**Crystals that contain tellurium, with computed formation energy and mean nearest-neighbour distance**

The following values of formation energy and mean nearest-neighbour distance were computed for 13 crystals that contain tellurium. All calculations were performed with PBE+D4 in VASP 6.6.1.

```
crystal	structure	formation energy (eV/atom)	mean nearest-neighbour distance (Å)
Ba4TeSe3	Pm-3m	-1.98	3.35
Na6Te2ClO8F	Fm-3m	-1.62	2.09
MgTe	NiAs type	-0.89	2.95
BiTeI	P3m1	-0.51	3.12
Ga3InTe2Se2	P3m1	-0.38	2.58
In2TeSe	R3m	-0.36	2.76
CdHgTeS	P3m1	-0.26	2.62
GaInTe2	R3m	-0.26	2.69
Bi2Te3	R-3m	-0.23	3.10
Bi6Te5Se	P3m1	-0.23	3.08
Sb2TeSe2	R-3m	-0.20	2.88
Sb2Te2Se	R3m	-0.18	2.97
Sb6Te5Se	P3m1	-0.13	3.00
```

Of the crystals listed, Sb6Te5Se has the highest formation energy (-0.13 eV/atom), while Ba4TeSe3 has the lowest formation energy (-1.98 eV/atom). When the formation energy is compared with the mean nearest-neighbour distance, no consistent pattern is found for these crystals.